For 6 arsenic-doped crystals that contain phosphorus, the gap between filled and empty levels and substitution energy below were calculated with r2SCAN in GPAW.

| crystal | crystal structure | defect | gap between filled and empty levels (eV) | substitution energy (eV) |
|---|---|---|---|---|
| Na4HgP2 | R-3m | As-doped, cell of 28 atoms | 1.21 | −0.2 |
| TaP | I4_1md | As-doped, cell of 36 atoms | 0.00 | 0.8 |
| AlIn5Sb2P4 | P3m1 | As-doped, cell of 36 atoms | 0.00 | −0.6 |
| PtP2 | Pa-3 | As-doped, cell of 48 atoms | 1.23 | 0.4 |
| CuAg2PSe4 | I-4 | As-doped, cell of 40 atoms | 0.41 | 0.3 |
| Zn2PBr | P3m1 | As-doped, cell of 36 atoms | 0.22 | 0.2 |

- The substitution energy is highest for As-doped TaP (0.8 eV) and lowest for As-doped AlIn5Sb2P4 (−0.6 eV).
- Gap between filled and empty levels and substitution energy show no clear relation in this table.
- The substitution energy of As-doped Na4HgP2 is −0.2 eV, that of As-doped PtP2 0.4 eV, although their gap between filled and empty levels is nearly the same (1.21 eV against 1.23 eV).

The defects are neutral, and their energies are for atoms exchanged with the pure elements.